**Computed band gap and formation energy of crystals of space group P-3m1 that contain chlorine**

We calculated the band gap and formation energy of 17 crystals of space group P-3m1 that contain chlorine with PBEsol in VASP. The table reports the results. The mean atomic mass is not a result of the calculations. It follows directly from the formula.

| crystal | band gap (eV) | mean atomic mass (u) | formation energy (eV/atom) |
|---|---|---|---|
| CuAu2Cl3 | 0.000 | 94 | 0.029 |
| Cs2ScAuCl6 | 2.114 | 72 | -1.715 |
| In2CuCl3 | 0.000 | 67 | -0.575 |
| K2AuCl3 | 1.298 | 64 | -1.226 |
| Cs2ScAgCl6 | 2.762 | 63 | -1.846 |
| Y3Si2Cl | 0.000 | 60 | -1.014 |
| Na2HgCl3 | 0.000 | 59 | -1.231 |
| Cs2ScCuCl6 | 1.750 | 59 | -1.839 |
| Li2AuCl3 | 1.374 | 53 | -1.134 |
| Rb2ZnNiCl6 | 1.175 | 51 | -1.368 |
| K2AgCl3 | 2.697 | 49 | -1.439 |
| Na2InCl3 | 2.639 | 45 | -1.464 |
| Ti2NCl | 0.000 | 36 | -1.416 |
| Na2CuCl3 | 1.646 | 36 | -1.290 |
| Ca2NCl | 2.090 | 32 | -1.610 |
| Li2CuCl3 | 2.348 | 31 | -1.329 |
| Li6NCl3 | 2.057 | 16 | -1.305 |

Down the group, the band gap follows no single direction: Cs2ScCuCl6 1.750 eV, Cs2ScAgCl6 2.762 eV, Cs2ScAuCl6 2.114 eV. As a rule, a higher formation energy goes with a smaller band gap, though the rule need not hold for every pair. Li2AuCl3 and Ti2NCl form an exception. The formation energy of Li2AuCl3 (-1.134 eV/atom) is higher than that of Ti2NCl (-1.416 eV/atom). Even so, the band gap of Li2AuCl3 (1.374 eV) is larger than that of Ti2NCl (0.000 eV). The formation energy hardly separates K2AgCl3 (-1.439 eV/atom) from Ti2NCl (-1.416 eV/atom). The band gap does, with 2.697 eV against 0.000 eV. A mean band gap of 2.209 eV holds for the 3 crystals that contain caesium. The rest have a mean of 1.237 eV.

Such calculations cannot establish that all of these crystals can be made. Some of them have only been described on paper.